Computed minimum direct gap, electron affinity and ionisation energy for a set of films with (001) faces

Below are 11 films with (001) faces. For each one, GPAW calculations at the PBEsol level give the minimum direct gap, electron affinity and ionisation energy shown. The structures come from an earlier relaxation with PBE, not with the method used here.

\begin{tabular}{lrrrrr}
\hline
crystal & crystal structure & film & minimum direct gap (eV) & electron affinity (eV) & ionisation energy (eV) \\
\hline
AlGaO3(001) & C2/m & 22.4 Å & 1.677 & 5.6 & 7.062 \\
BaF2(001) & Pnma & 16.0 Å & 5.981 & 0.9 & 6.808 \\
MgC2(001) & I4/mmm & 11.3 Å & 2.667 & 4.3 & 6.797 \\
PbF2(001) & Pnma & 11.5 Å & 4.451 & 2.1 & 6.356 \\
CsI3(001) & Pnma & 10.5 Å & 1.793 & 4.2 & 5.965 \\
TlCl(001) & rock salt & 13.1 Å & 2.884 & 2.7 & 5.590 \\
MgS(001) & rock salt & 13.1 Å & 3.026 & 2.9 & 5.551 \\
TiO2(001) & P4\_2/mnm & 4.5 Å & 1.417 & 4.1 & 5.458 \\
Si(001) & C2/m & 4.7 Å, H-capped & 2.060 & 3.3 & 5.141 \\
RuP4(001) & P-1 & 11.7 Å & 0.276 & 4.8 & 5.010 \\
PbS(001) & rock salt & 12.1 Å & 1.241 & 3.3 & 4.581 \\
\hline
\end{tabular}

Sort the table by minimum direct gap, and the electron affinity mostly decreases along it. MgC2(001) and PbS(001) go against the tendency. The minimum direct gap of MgC2(001) is larger (2.667 eV, compared with 1.241 eV), and still its electron affinity is larger: 4.3 eV compared with 3.3 eV. The minimum direct gap is largest for BaF2(001), at 5.981 eV, and smallest for RuP4(001), at 0.276 eV.